Here you find 7 films with (010) faces. For each of them, the surface energy, mean nearest-neighbour distance, density of states near the Fermi level and work function were calculated with PBEsol in the unnamed code, and the table shows the results.

```
crystal	crystal structure	film	surface energy (J/m²)	mean nearest-neighbour distance (Å)	DOS within 0.2 eV of the Fermi level (states/eV per atom)	work function (eV)
ZrTaC2(010)	C2/m	6.4 Å	3.57	2.133	0.54	3.801
AgMo(010)	P2_1/m	6.1 Å	2.18	2.537	0.88	4.599
Ta2WMoN4(010)	Cm	7.6 Å	1.44	1.988	0.45	3.964
TiSi(010)	Cmmm	4.1 Å	1.28	2.605	0.56	3.736
NbWO4(010)	Cmmm	14.1 Å	1.19	1.959	0.46	4.909
BaN2(010)	C2/c	8.7 Å	0.65	1.687	0.53	1.827
CrIn2TeO8(010)	Cmmm	10.3 Å	0.57	1.948	0.31	6.097
```

With 0.88 states/eV per atom, the density of states near the Fermi level of AgMo(010) is the highest in this table. The density of states near the Fermi level of CrIn2TeO8(010), 0.31 states/eV per atom, is the lowest. On the whole, the density of states near the Fermi level rises with the mean nearest-neighbour distance: where the mean nearest-neighbour distance is larger, the density of states near the Fermi level is mostly higher too. Ta2WMoN4(010) and BaN2(010) go against this tendency. The mean nearest-neighbour distance is 1.988 Å for Ta2WMoN4(010) and 1.687 Å for BaN2(010), so it is larger for Ta2WMoN4(010), but the density of states near the Fermi level of Ta2WMoN4(010) is lower: 0.45 states/eV per atom compared with 0.53 states/eV per atom.